With LDA in CP2K, we calculate the elastic constant C33, band gap and volume per atom of 10 crystals that contain iodine and list them below.

| crystal | structure | C33 (GPa) | band gap (eV) | volume per atom (Å³) |
|---|---|---|---|---|
| AsTeI | P3m1 | 32.8 | 1.0 | 30.5 |
| VI2 | CdI2 type | 24.5 | 0.7 | 29.9 |
| RbKIBr | R3m | 22.5 | 3.7 | 38.7 |
| CuI2 | P4/mmm | 12.1 | 0.0 | 36.8 |
| AgSbI4 | P3m1 | 58.2 | 0.0 | 32.6 |
| YBiI6 | R3 | 22.1 | 2.6 | 39.8 |
| LaSc2S4I | P4/mmm | 77.5 | 0.4 | 29.0 |
| BiI3 | P-31m | 18.7 | 2.0 | 40.6 |
| SbI3 | P-31m | 19.8 | 1.6 | 39.1 |
| AsI3 | P-31m | 20.2 | 1.7 | 35.6 |

We find the highest elastic constant C33 for LaSc2S4I, at 77.5 GPa, and the lowest elastic constant C33 for CuI2, at 12.1 GPa. The volume per atom and the elastic constant C33 mostly move in opposite directions in this table. YBiI6 and CuI2 break the tendency. The volume per atom is larger for YBiI6 (39.8 Å³, against 36.8 Å³), while the elastic constant C33 is higher for YBiI6 (22.1 GPa, against 12.1 GPa). Going down the group in AsI3 20.2 GPa, SbI3 19.8 GPa, BiI3 18.7 GPa, the elastic constant C33 decreases every time.